The table gives formation energy and volume per atom for 15 crystals of space group I4/mmm, calculated with LDA in ABINIT.

\begin{tabular}{lrr}
\hline
crystal & formation energy (eV/atom) & volume per atom (Å³) \\
\hline
ZrPd2 & -0.78 & 16.3 \\
Al4Ag & -0.04 & 15.7 \\
CaMo2As2 & -0.44 & 19.0 \\
HfTa2C3 & -0.85 & 11.0 \\
HfPd2 & -0.86 & 15.9 \\
Zr2HfC3 & -0.98 & 12.3 \\
CaFe2As2 & -0.67 & 15.2 \\
AlAu2 & -0.38 & 15.7 \\
HfTi2C3 & -0.94 & 10.5 \\
Ni2Si & -0.46 & 11.7 \\
BePd2 & -0.52 & 11.8 \\
Al4Cu & -0.08 & 14.5 \\
Pt2Si & -0.75 & 15.0 \\
CaPd2As2 & -0.78 & 18.0 \\
CaNi2As2 & -0.75 & 15.4 \\
\hline
\end{tabular}

CaMo2As2 has the largest volume per atom in the table, 19.0 Å³. The smallest belongs to HfTi2C3, with 10.5 Å³. The table shows no clear tendency connecting formation energy with volume per atom.

For HfTa2C3 and HfPd2 the formation energies are nearly equal, −0.85 eV/atom and −0.86 eV/atom, while the volumes per atom differ clearly, 11.0 Å³ and 15.9 Å³. Split by whether they contain carbon, the crystals give mean volumes per atom of 11.3 Å³ for the 3 that do and 15.3 Å³ for the others.